# Calculated change in volume per atom, maximum gap near the Fermi level and distance to the site's neighbours of point defects in crystals that contain fluorine

We calculated the change in volume per atom, maximum gap near the Fermi level and distance to the site's neighbours of 18 point defects in crystals that contain fluorine with PBE, using GPAW 26.7.0, and collect the results here.

| crystal | crystal structure | defect | change in volume (%) | max. gap near the Fermi level (eV) | mean distance to neighbours (Å) |
|---|---|---|---|---|---|
| InHF2 | P4/mmm | Sn-doped, cell of 32 atoms | 1.663 | 0.85 | 1.790 |
| BePdF6 | R-3 | Pt-doped, cell of 32 atoms | 0.332 | 1.14 | 1.959 |
| Cs3TeF | Pm-3m | As-doped, cell of 35 atoms | −0.213 | 1.26 | 4.168 |
| NaBiCl2F2 | P4mm | S-doped, cell of 24 atoms | 0.206 | 1.89 | 3.118 |
| PbClF | P6_3/mmc | 25% O | −1.050 | 2.36 | 2.408 |
| CdF2 | fluorite | Sb-doped, cell of 24 atoms | 3.540 | 2.51 | 2.329 |
| CsCdF3 | cubic perovskite | Hg-doped, cell of 40 atoms | 1.058 | 2.60 | 2.332 |
| YAgF4 | R-3m | Ca-doped, cell of 24 atoms | −3.556 | 2.66 | 2.385 |
| PbF2 | fluorite | Si-doped, cell of 24 atoms | 6.152 | 2.79 | 2.764 |
| CdSnF6 | R-3 | Al-doped, cell of 32 atoms | −3.153 | 3.81 | 1.836 |
| BaClF | P4/nmm | 12.5% O | 0.671 | 4.42 | 2.694 |
| CaMgF4 | P4/mmm | Si-doped, cell of 24 atoms | −0.711 | 4.44 | 2.315 |
| Na2BrF | P4/mmm | Cl-doped, cell of 32 atoms | −1.587 | 4.57 | 2.687 |
| CsKF2 | P4/mmm | Sr-doped, cell of 32 atoms | −0.166 | 4.77 | 2.484 |
| BaGeF6 | R-3m | B-doped, +1.6% biaxial strain in the (0001) plane, cell of 32 atoms | 0.333 | 5.33 | 1.914 |
| BaF2 | fluorite | 25% Cs | 6.307 | 6.40 | 2.919 |
| Rb2NaYF6 | Fm-3m | Sc-doped, cell of 40 atoms | −1.885 | 6.59 | 2.041 |
| CaF2 | fluorite | Na-doped, cell of 24 atoms | 0.799 | 7.04 | 2.477 |

We see no clear trend linking the distance to the site's neighbours to the change in volume per atom in this set. For Sb-doped CdF2 and Si-doped CaMgF4, the distance to the site's neighbours hardly differs (2.329 Å against 2.315 Å), whereas the change in volume per atom does (3.540 % against −0.711 %). Of all the crystals listed, As-doped Cs3TeF has the largest distance to the site's neighbours (4.168 Å) and Sn-doped InHF2 the smallest (1.790 Å). If we split the table, the 3 crystals that contain caesium come to a mean distance to the site's neighbours of 2.995 Å, compared with 2.376 Å for the remaining ones.